Below are 9 crystals that contain vanadium. We calculated their net spin moments per atom with LDA, using FLEUR MaX-R8.1. Structure relaxation was a separate step. It used another method, rVV10. The mean atomic mass does not come from the calculations. You can get it from the formula alone.

```
crystal           net moment per atom (μB)  mean atomic mass (u)
VSe2 (CdI2 type)                      0.13                    70
HfVSe2S2 (P-3m1)                      0.18                    75
VCrTe4 (P-3m1)                        0.58                   102
VSnS4 (P-3m1)                         0.17                    50
HfVS4 (P-3m1)                         0.17                    60
HfVSe4 (P-3m1)                        0.18                    91
HfVSe2S2 (P3m1)                       0.17                    75
VTe2 (CdI2 type)                      0.32                   102
V2Ge2Te5 (P-3m1)                      0.45                    98
```

Compare the net spin moment per atom and mean atomic mass columns. Mostly, where the net spin moment per atom is larger, the mean atomic mass is higher too. Compare VSnS4 (net spin moment per atom 0.17 μB, mean atomic mass 50 u) with VSe2 (net spin moment per atom 0.13 μB, mean atomic mass 70 u). VSnS4 has the larger net spin moment per atom, yet the lower mean atomic mass. Group the crystals by whether they contain tellurium. The 3 that do have a mean net spin moment per atom of 0.45 μB. Those that do not have a mean of 0.17 μB.